The degree of spin polarisation near the Fermi level, density of states near the Fermi level and maximum atomic spin moment of 11 crystals that contain cobalt are shown below. They were computed with SIESTA at the PBE level. All structures were first relaxed with PBEsol. The values were then calculated on these structures.

<table>
<tr><th>crystal</th><th>structure</th><th>degree of spin polarisation (%)</th><th>DOS within 0.2 eV of the Fermi level (states/eV per atom)</th><th>max. spin moment of an atom (μB)</th></tr>
<tr><td>LaCo5</td><td>P6/mmm</td><td>80.1</td><td>1.5</td><td>1.4</td></tr>
<tr><td>Fe5Co2Ni2Pt</td><td>P4/mmm</td><td>72.4</td><td>1.1</td><td>2.9</td></tr>
<tr><td>Fe5Co2Ni2Pd</td><td>P4/mmm</td><td>73.9</td><td>1.1</td><td>2.9</td></tr>
<tr><td>Co3Cu2</td><td>C2/m</td><td>68.5</td><td>1.0</td><td>1.6</td></tr>
<tr><td>Fe5Co3NiPt</td><td>Amm2</td><td>53.6</td><td>0.9</td><td>2.7</td></tr>
<tr><td>Mn2CoAuGe2</td><td>P-6m2</td><td>29.5</td><td>0.8</td><td>3.3</td></tr>
<tr><td>Mn3CoO4</td><td>R-3m</td><td>11.6</td><td>0.7</td><td>4.3</td></tr>
<tr><td>Co3W</td><td>P6_3/mmc</td><td>11.3</td><td>0.7</td><td>0.3</td></tr>
<tr><td>La2CoO4</td><td>I4/mmm</td><td>63.1</td><td>0.4</td><td>1.5</td></tr>
<tr><td>Al5CoCuIrRu2</td><td>Pm</td><td>1.1</td><td>0.3</td><td>0.2</td></tr>
<tr><td>La2TiCoO6</td><td>P4/mmm</td><td>6.8</td><td>0.2</td><td>0.6</td></tr>
</table>

The table shows a tendency. The higher the degree of spin polarisation near the Fermi level, the higher the density of states near the Fermi level, in most cases. Compare La2CoO4 and Mn2CoAuGe2. The degree of spin polarisation near the Fermi level is 63.1 % for La2CoO4 and 29.5 % for Mn2CoAuGe2. The density of states near the Fermi level is 0.4 states/eV per atom for La2CoO4 and 0.8 states/eV per atom for Mn2CoAuGe2. So La2CoO4 has the higher degree of spin polarisation near the Fermi level but the lower density of states near the Fermi level. Averaged over the 3 crystals that contain iron, the degree of spin polarisation near the Fermi level is 66.6 %. Averaged over the others, it is 34.0 %. LaCo5 has the highest degree of spin polarisation near the Fermi level in the table (80.1 %). The lowest belongs to Al5CoCuIrRu2 (1.1 %).